### Crystals of two elements: formation energy and minimum direct gap

Using ABINIT 10.8.3 with PBEsol, we calculated the formation energy and minimum direct gap of 11 crystals of two elements. The results are tabulated here.

```
crystal           formation energy (eV/atom)  minimum direct gap (eV)
HfO2 (C2/m)                          −3.5463                    5.243
CsBr (CsCl type)                     −1.8965                    4.396
Si3N4 (I-43d)                        −1.1847                    4.155
TiO2 (P3_221)                        −3.0275                    3.511
SnO2 (P6_222)                        −1.2133                    1.999
SnO2 (P3_121)                        −1.3071                    1.766
Li3N (P6/mmm)                        −0.4297                    1.285
CdS (P3_121)                         −0.5491                    0.951
Mg3As2 (P-3m1)                       −0.6081                    0.909
CdS (NiAs type)                      −0.5089                    0.630
Si5Sn (Imm2)                          0.0703                    0.485
```

In general, minimum direct gap falls as formation energy rises in this set. Compared with SnO2 (P3_121), Si3N4 has a higher formation energy (−1.1847 eV/atom versus −1.3071 eV/atom) and yet a larger minimum direct gap (4.155 eV versus 1.766 eV). Likewise, Li3N shows a higher formation energy than Mg3As2 (−0.4297 eV/atom versus −0.6081 eV/atom), while its minimum direct gap (1.285 eV) is larger than that of Mg3As2 (0.909 eV). We find the lowest formation energy for HfO2, −3.5463 eV/atom, and the highest for Si5Sn, 0.0703 eV/atom. The 4 crystals that contain oxygen have a mean formation energy of −2.2736 eV/atom, the others −0.7295 eV/atom.